### Calculated substitution energy, change in volume per atom and maximum gap near the Fermi level of sodium-doped crystals

The table reports substitution energy, change in volume per atom and maximum gap near the Fermi level for 10 sodium-doped crystals. These values were not measured but calculated, with r2SCAN in VASP 6.6.1.

```
crystal   crystal structure                      defect  substitution energy (eV)  change in volume (%)  max. gap near the Fermi level (eV)
InCuSe2               I-42d  Na-doped, cell of 32 atoms                      0.27                 0.172                               0.222
CdAs2                I4_122  Na-doped, cell of 24 atoms                      0.11                 1.613                               0.770
LiZrAlPd              F-43m  Na-doped, cell of 32 atoms                      1.52                 1.150                               0.917
K4HgP2                 R-3m  Na-doped, cell of 28 atoms                      0.27                -1.687                               1.266
LiNbO2             P6_3/mmc  Na-doped, cell of 32 atoms                      0.89                 2.173                               1.838
K2PdCl4              P4/mmm  Na-doped, cell of 28 atoms                      0.63                -2.295                               2.321
KH                rock salt  Na-doped, cell of 32 atoms                      0.26                -2.440                               3.612
AlN                wurtzite  Na-doped, cell of 48 atoms                      7.50                 1.908                               3.800
Si2N2O               Cmc2_1  Na-doped, cell of 30 atoms                      9.64                 1.615                               3.892
MgO               rock salt  Na-doped, cell of 32 atoms                      4.93                 1.597                               5.729
```

The maximum gap near the Fermi level is largest for Na-doped MgO (5.729 eV) and smallest for Na-doped InCuSe2 (0.222 eV). A broad positive relation between maximum gap near the Fermi level and substitution energy is seen: the crystals with a larger maximum gap near the Fermi level mostly show a higher substitution energy. Counter to the trend, Na-doped KH shows a substitution energy of 0.26 eV, which is lower than the 1.52 eV found for Na-doped LiZrAlPd, even though Na-doped KH has the larger maximum gap near the Fermi level (3.612 eV against 0.917 eV). For the remaining crystals the mean maximum gap near the Fermi level is 1.844 eV, whereas for the 3 crystals that contain oxygen it is 3.820 eV.

All defects considered are neutral. Their energies are given for atoms exchanged with the pure elements.